# Data for crystals that contain boron: mean nearest-neighbour distance and density

Calculations with r2SCAN in VASP 6.6.1 were performed for 18 crystals that contain boron, and the resulting mean nearest-neighbour distance and density are collected in the table below. The mean atomic mass is included for reference. It is obtained from the formula, not from the calculations.

| crystal | structure | mean nearest-neighbour distance (Å) | mean atomic mass (u) | density (g/cm³) |
|---|---|---|---|---|
| CrB4 | Pnnm | 1.7884 | 19.0 | 4.324 |
| InB3N4 | P3m1 | 1.5975 | 25.4 | 5.285 |
| Al3B2P5 | R3m | 2.1359 | 25.7 | 2.523 |
| PrB6 | Pm-3m | 1.8578 | 29.4 | 4.811 |
| K2InBO4 | F-43m | 1.9989 | 33.5 | 3.490 |
| K3TaNb2B2O12 | Amm2 | 1.8408 | 34.9 | 4.403 |
| Fe3NiB2 | Cmcm | 2.1368 | 41.3 | 7.615 |
| BAs | NiAs type | 2.3186 | 42.9 | 5.713 |
| AlAg2BS4 | I-4 | 2.1354 | 47.7 | 4.262 |
| Ti6GaBSb | P-6 | 2.5458 | 54.4 | 5.662 |
| LuB2 | P6/mmm | 2.1235 | 65.5 | 9.717 |
| Ga3InB | Pm-3m | 2.4205 | 67.0 | 6.222 |
| InB4Sb4P | I-4 | 2.2020 | 67.6 | 5.867 |
| AlB3Sb4 | P-43m | 2.3681 | 68.3 | 5.406 |
| Pd2B | Pnnm | 2.1124 | 74.5 | 9.719 |
| Ir2B3 | C2/m | 2.0101 | 83.4 | 13.651 |
| AlInBSb3 | Cm | 2.4574 | 86.3 | 5.315 |
| CoRe2B2 | P4/mbm | 2.0754 | 90.6 | 15.208 |

- A higher mean atomic mass tends to go with a higher density in this table.
- An exception is found in AlInBSb3 and Fe3NiB2: AlInBSb3 has the higher mean atomic mass of the two (86.3 u against 41.3 u), yet its density is lower than that of Fe3NiB2 (5.315 g/cm³ against 7.615 g/cm³).
- The lower density of AlInBSb3 compared with Fe3NiB2 results from the room taken up by its atoms: the volume per atom is 26.968 Å³ for AlInBSb3 against 9.008 Å³ for Fe3NiB2. The mean atomic mass of AlInBSb3 is in fact larger, but density is mass per volume, and the difference in volume is the greater effect.
- In this set, the density is highest for CoRe2B2 and lowest for Al3B2P5, with values of 15.208 g/cm³ and 2.523 g/cm³.